**Computed estimated Vickers hardness and bulk modulus for crystals that contain gallium**

The 18 crystals that contain gallium in the table were treated with PBEsol in Quantum ESPRESSO 7.5, and their estimated Vickers hardness and bulk modulus are given as calculated.

| crystal | structure | estimated Vickers hardness (GPa) | bulk modulus (GPa) |
|---|---|---|---|
| Ga2BP3 | I-4m2 | 10.3 | 105.3 |
| GaBAs2 | R3m | 9.8 | 92.7 |
| Ga3P2N | P3m1 | 7.9 | 98.8 |
| AlGaSbP | P3m1 | 5.6 | 66.6 |
| Al2GaP3 | Imm2 | 7.3 | 86.3 |
| GaB2PN2 | I-4m2 | 24.7 | 213.5 |
| GaAs | wurtzite | 6.4 | 69.5 |
| GaAl3As4 | P-4m2 | 6.1 | 71.6 |
| AlGa2As2P | P3m1 | 6.7 | 75.5 |
| GaN | P4_2/mnm | 13.2 | 177.1 |
| Al2GaN3 | I-4m2 | 17.1 | 197.7 |
| Ga3As2N | Cmc2_1 | 8.3 | 95.9 |
| AlGaIn2Sb4 | P-42m | 3.6 | 46.1 |
| GaInN2 | Cm | 11.1 | 157.7 |
| GaAlP2 | R3m | 7.4 | 85.7 |
| GaAlAs2 | P3m1 | 6.0 | 71.4 |
| GaIn3As4 | P-43m | 4.3 | 58.3 |
| GaAl3N4 | I-42m | 17.5 | 197.9 |

Ordered by bulk modulus, the crystals fall roughly into the same order of estimated Vickers hardness. One departure from this trend concerns Ga3P2N and GaBAs2. Although the bulk modulus of Ga3P2N is higher (98.8 GPa versus 92.7 GPa), its estimated Vickers hardness is lower (7.9 GPa versus 9.8 GPa). The lowest estimated Vickers hardness, 3.6 GPa, belongs to AlGaIn2Sb4, and the highest, 24.7 GPa, to GaB2PN2. The 7 crystals that contain nitrogen have a mean estimated Vickers hardness of 14.3 GPa, the others one of 6.7 GPa.